## Table of maximum shift of a host atom, defect formation energy and outward shift of the neighbours for point defects in crystals that contain selenium

Using the unnamed code with r2SCAN+D3(BJ), maximum shift of a host atom, defect formation energy and outward shift of the neighbours were calculated for 12 point defects in crystals that contain selenium. The table gives the results.

```
crystal         crystal structure                                                       defect  max. shift of a host atom (Å)  defect formation energy (eV)  mean outward shift of neighbours (Å)
ZrHf2Se6                     C2/m                          Zr-on-Hf antisite, cell of 27 atoms                            0.0                         -0.07                                  0.02
Hf3Sn3Te4Se2S6                 P3            S-on-Se antisite (next to 3 Hf), cell of 36 atoms                            0.0                         -0.48                                 -0.02
WMoSe2S2                       Pm             S-on-Se antisite (site 4 of 4), cell of 24 atoms                            0.0                         -0.50                                 -0.02
ZrHfTe2Se2                   P3m1                          Zr-on-Hf antisite, cell of 24 atoms                            0.0                         -0.17                                  0.02
Hf2TeSe2S                    P3m1                          Se-on-Te antisite, cell of 24 atoms                            0.0                         -0.91                                 -0.04
Zr3Se4S2                    P-3m1                  Zr vacancy (next to 6 Se), cell of 35 atoms                            0.1                          8.25                                 -0.07
TeSe                           P2  Se-on-Te antisite (next to 1 Se and 1 Te), cell of 24 atoms                            0.1                         -0.02                                 -0.08
MoSeS                       P-6m2            S-on-Mo antisite (next to 6 Se), cell of 24 atoms                            0.1                          5.51                                  0.05
Zr3TiTe7Se                   P3m1            Ti-on-Te antisite (site 6 of 7), cell of 36 atoms                            0.2                          3.77                                 -0.08
W2Mo2Se3S5                   P3m1                   Mo vacancy (site 2 of 2), cell of 35 atoms                            0.2                          6.08                                  0.03
AlGa7Se5S3                   P3m1                    S vacancy (site 2 of 3), cell of 47 atoms                            0.3                          3.71                                 -0.25
Pt3SnSe6S2                   P3m1                   Pt vacancy (site 1 of 3), cell of 35 atoms                            0.4                          4.21                                  0.15
```

For these entries, defect formation energy and outward shift of the neighbours appear unrelated. At 0.15 Å, the outward shift of the neighbours of the Pt vacancy in Pt3SnSe6S2 is the largest in the set, while the S vacancy in AlGa7Se5S3 sits at the bottom with -0.25 Å. All defects here are neutral, and energies refer to atoms exchanged with the pure elements.